What follows is a table of formation energy and mean nearest-neighbour distance for 8 crystals that contain sodium, computed with PBEsol in SIESTA.

```
crystal	structure	formation energy (eV/atom)	mean nearest-neighbour distance (Å)
NaInO2	P4mm	-1.25	2.1979
Na5Li3O4	P-43m	-1.48	2.2583
Na2LiSc3S6	P2/m	-1.78	2.5330
Na2LiAs3S6	P2/m	-0.59	2.5333
Na2LiSb3S6	P2/m	-0.76	2.6575
Na2LiBi3S6	P2/m	-0.82	2.7245
Na3BiSe4	I-43m	-0.67	2.8245
NaCdSi	P4/nmm	0.08	2.8540
```

NaCdSi has the highest formation energy in the table, at 0.08 eV/atom. The lowest formation energy belongs to Na2LiSc3S6, at -1.78 eV/atom. As a rough guide, the crystals whose mean nearest-neighbour distance is larger are mostly also the ones whose formation energy is higher. Compare Na2LiSc3S6 with NaInO2: the mean nearest-neighbour distance is 2.5330 Å for Na2LiSc3S6 and 2.1979 Å for NaInO2, so Na2LiSc3S6 has the larger mean nearest-neighbour distance. Even so, its formation energy of -1.78 eV/atom is lower than the -1.25 eV/atom of NaInO2. The same kind of exception shows up for Na2LiBi3S6 and Na2LiAs3S6. Going by mean nearest-neighbour distance, Na2LiBi3S6 is ahead with 2.7245 Å to 2.5333 Å, and still its formation energy of -0.82 eV/atom is lower than the -0.59 eV/atom we get for Na2LiAs3S6. The mean nearest-neighbour distance is almost identical for Na2LiSc3S6 and Na2LiAs3S6, at 2.5330 Å and 2.5333 Å. Their formation energy is not: -1.78 eV/atom for Na2LiSc3S6 and -0.59 eV/atom for Na2LiAs3S6.